Films with (110) faces: net spin moment per atom, density of states near the Fermi level and work function

The table below lists the net spin moment per atom, density of states near the Fermi level and work function of 10 films with (110) faces, all calculated with r2SCAN in VASP 6.6.1. The crystal structures themselves had been relaxed beforehand with a different method, PBE.

| crystal | crystal structure | film | net moment per atom (μB) | DOS within 0.2 eV of the Fermi level (states/eV per atom) | work function (eV) |
|---|---|---|---|---|---|
| Fe3Ni2(110) | I4/mmm | 7.1 Å | 2.045 | 0.99 | 4.48 |
| CoNiCu(110) | I4mm | 7.1 Å | 0.851 | 0.90 | 4.56 |
| FeNi2Pt(110) | Pmmm | 8.5 Å | 1.255 | 0.88 | 5.08 |
| MnCo3(110) | Pmmm | 8.1 Å | 2.259 | 0.79 | 4.63 |
| AlFe3(110) | Fm-3m | 8.1 Å | 1.946 | 0.78 | 4.74 |
| FeRu2Si(110) | Heusler | 8.3 Å | 1.010 | 0.73 | 4.66 |
| Ta5Fe4Ni6(110) | – | 11 Å, Fe at the surface | 0.486 | 0.73 | 5.03 |
| MnGa(110) | P4/mmm | 9.6 Å | 1.607 | 0.60 | 4.55 |
| MnFeCoPt(110) | P4mm | 8.2 Å | 2.322 | 0.47 | 4.76 |
| MnNiAs(110) | half-Heusler | 8.0 Å | 1.343 | 0.40 | 4.40 |

The net spin moment per atom does not follow the work function in any obvious way in this set.